Calculated density, maximum zone-centre phonon frequency without LO shift and formation energy for crystals that contain scandium

The values in the following table are density, maximum zone-centre phonon frequency without LO shift and formation energy for 12 crystals that contain scandium, all computed with MACE-MPA-0 in MACE.

```json
[
  {"crystal": "SrSc2ZrO6", "structure": "P4/mmm", "density (g/cm³)": 4.65, "max. phonon at Γ, no LO shift (cm⁻¹)": 831, "formation energy (eV/atom)": -2.9971},
  {"crystal": "La2YSc3O9", "structure": "P-3m1", "density (g/cm³)": 5.28, "max. phonon at Γ, no LO shift (cm⁻¹)": 813, "formation energy (eV/atom)": -3.4113},
  {"crystal": "YSc2GaSiO8", "structure": "Cm", "density (g/cm³)": 4.25, "max. phonon at Γ, no LO shift (cm⁻¹)": 794, "formation energy (eV/atom)": -2.9793},
  {"crystal": "RbScTa2O6", "structure": "I-42m", "density (g/cm³)": 7.73, "max. phonon at Γ, no LO shift (cm⁻¹)": 702, "formation energy (eV/atom)": -2.6742},
  {"crystal": "Sc2SnPbO6", "structure": "R32", "density (g/cm³)": 6.27, "max. phonon at Γ, no LO shift (cm⁻¹)": 676, "formation energy (eV/atom)": -2.4179},
  {"crystal": "ScSn2BiO6", "structure": "P4/mmm", "density (g/cm³)": 6.63, "max. phonon at Γ, no LO shift (cm⁻¹)": 662, "formation energy (eV/atom)": -1.6092},
  {"crystal": "YScAl2O6", "structure": "P3m1", "density (g/cm³)": 4.31, "max. phonon at Γ, no LO shift (cm⁻¹)": 660, "formation energy (eV/atom)": -3.0291},
  {"crystal": "Sc5GaN6", "structure": "P-6m2", "density (g/cm³)": 4.00, "max. phonon at Γ, no LO shift (cm⁻¹)": 599, "formation energy (eV/atom)": -1.5875},
  {"crystal": "Sc2GaInN4", "structure": "I4/mmm", "density (g/cm³)": 5.96, "max. phonon at Γ, no LO shift (cm⁻¹)": 486, "formation energy (eV/atom)": -0.8598},
  {"crystal": "LiScS2", "structure": "P-6m2", "density (g/cm³)": 2.28, "max. phonon at Γ, no LO shift (cm⁻¹)": 271, "formation energy (eV/atom)": -1.6000},
  {"crystal": "Sc12MnCoTe4", "structure": "P-62m", "density (g/cm³)": 4.88, "max. phonon at Γ, no LO shift (cm⁻¹)": 231, "formation energy (eV/atom)": -0.6504},
  {"crystal": "Sc5FeSb3", "structure": "P6_3/mcm", "density (g/cm³)": 5.55, "max. phonon at Γ, no LO shift (cm⁻¹)": 210, "formation energy (eV/atom)": -0.6718}
]
```

Crystals with a higher formation energy tend to have a lower maximum zone-centre phonon frequency without LO shift, though not in every case. Compare RbScTa2O6 and YScAl2O6: formation energy −2.6742 eV/atom and −3.0291 eV/atom, maximum zone-centre phonon frequency without LO shift 702 cm⁻¹ and 660 cm⁻¹. Here the crystal with the higher formation energy has the higher maximum zone-centre phonon frequency without LO shift, against the trend. The maximum zone-centre phonon frequency without LO shift is highest for SrSc2ZrO6, with 831 cm⁻¹, and lowest for Sc5FeSb3, with 210 cm⁻¹.